**Calculated mean nearest-neighbour distance and work function for sheets that contain sulfur**

The table holds calculated mean nearest-neighbour distance and work function for 14 sheets that contain sulfur. All runs used rev-vdW-DF2 in VASP.

```
crystal                 form  mean nearest-neighbour distance (Å)  work function (eV)
Sc2Te2S             2 layers                                2.707                5.15
TaS2      parallel, S over S                                2.474                5.29
HfMoS4          single layer                                2.453                6.35
NbWS4               2 layers                                2.426                6.12
NbW3S8              2 layers                                2.420                6.05
ReW2S6              2 layers                                2.410                4.24
TaNbPdS6        single layer                                2.408                5.78
Nb2PdS6         single layer                                2.408                5.77
ReWMo2S8            2 layers                                2.407                4.33
ReWMoS6             2 layers                                2.395                4.45
VSbS4               3 layers                                2.394                5.88
ReMoS4              2 layers                                2.388                4.60
VS2             single layer                                2.353                6.12
Ga2NiS4         single layer                                2.282                4.54
```

- There is no evident trend connecting the work function with the mean nearest-neighbour distance in these data.
- Averaged over the 4 crystals that contain rhenium, the work function is 4.41 eV, against 5.71 eV for the rest.
- The work function is largest for HfMoS4 and smallest for ReW2S6, at 6.35 eV and 4.24 eV respectively.